## Table of maximum atomic spin moment and volume per atom for crystals of space group Cmcm

This report covers 10 crystals of space group Cmcm. For each of them I calculated the maximum atomic spin moment and volume per atom with PBE in VASP, and the table gives the values.

```
crystal      max. spin moment of an atom (μB)  volume per atom (Å³)
La5Al3Ni2                                 0.0                  25.6
SrCr2Ga3                                  0.8                  19.1
Ba2MgFe4Si4                               1.5                  18.5
SrMn5As3                                  2.3                  16.1
Y2Ga9Co3                                  0.0                  15.9
Sc3Ni2Si3                                 0.0                  15.8
Cr3BSb                                    1.7                  13.3
LaCo5P3                                   0.0                  13.2
Al2CoNi                                   0.3                  11.9
Cr3NiB2C                                  0.0                   8.5
```

I find the largest volume per atom for La5Al3Ni2, at 25.6 Å³, and the smallest volume per atom for Cr3NiB2C, at 8.5 Å³. I see no clear relation between volume per atom and maximum atomic spin moment in this table. I compared SrMn5As3 and Y2Ga9Co3, whose volume per atom is almost the same at 16.1 Å³ and 15.9 Å³. Their maximum atomic spin moment, however, is clearly different, 2.3 μB for the first and 0.0 μB for the second.